The table holds calculated Fermi velocity and volume per atom for 7 crystals of space group R3m. The method was rev-vdW-DF2, and the program was Quantum ESPRESSO.

```
crystal  mean Fermi velocity (×10⁵ m/s)  volume per atom (Å³)
CuPbTeS                            6.04                 24.86
PdPtTe2                            7.42                 23.10
PdPtSe2                            6.33                 19.69
PdPtS2                             5.74                 17.62
BaRuN2                             2.73                 16.92
NiPtS2                             4.83                 16.21
BSbN2                              4.79                 10.82
```

There is a trend. A larger volume per atom tends to go with a higher Fermi velocity. CuPbTeS has a larger volume per atom than PdPtTe2 (24.86 Å³ against 23.10 Å³). Yet its Fermi velocity is lower: 6.04 ×10⁵ m/s against 7.42 ×10⁵ m/s. Of all the crystals, PdPtTe2 has the highest Fermi velocity. It is 7.42 ×10⁵ m/s. At the other end stands BaRuN2, with 2.73 ×10⁵ m/s. 3 crystals in the table contain palladium. Their mean Fermi velocity is 6.50 ×10⁵ m/s. The other crystals have a mean Fermi velocity of 4.60 ×10⁵ m/s. The series PdPtS2 5.74 ×10⁵ m/s, PdPtSe2 6.33 ×10⁵ m/s, PdPtTe2 7.42 ×10⁵ m/s changes one element down a group. The Fermi velocity increases at each step.